Minimum optical phonon frequency, maximum zone-centre phonon frequency without LO shift and density for a set of crystals that contain copper

Here we give the minimum optical phonon frequency, maximum zone-centre phonon frequency without LO shift and density of 9 crystals that contain copper. The values come from PET-MAD-S 1.6 calculations in UPET.

\begin{tabular}{lrrr}
\hline
crystal & min. optical phonon at Γ (cm⁻¹) & max. phonon at Γ, no LO shift (cm⁻¹) & density (g/cm³) \\
\hline
GaInCu2O4 (P2/m) & 45.7 & 687 & 6.4 \\
AlGaCu6F12 (R-3m) & -104.1 & 606 & 4.3 \\
LaCuPCl (R3m) & 40.7 & 409 & 3.5 \\
LiCuBrF (R3m) & 63.8 & 347 & 4.0 \\
Cu2HgSiTe4 (I-4) & 40.6 & 315 & 6.4 \\
Al2CuAg (P-6m2) & 67.5 & 287 & 6.2 \\
Cu6SnPb (Pmm2) & 70.6 & 208 & 10.0 \\
Cu2Ag3AuSn2 (Pm) & 26.2 & 169 & 10.5 \\
Cu2AuBi (F-43m) & 47.1 & 97 & 12.4 \\
\hline
\end{tabular}

The table shows a trend. When the density is higher, the maximum zone-centre phonon frequency without LO shift is mostly lower. LiCuBrF and GaInCu2O4 are a counterexample. With 6.4 g/cm³ against 4.0 g/cm³, GaInCu2O4 has the higher density. But its maximum zone-centre phonon frequency without LO shift is higher: 687 cm⁻¹, against 347 cm⁻¹ for LiCuBrF. Look for negative numbers in the frequency column. Each one is an imaginary frequency. A structure with such a frequency is not stable in this form.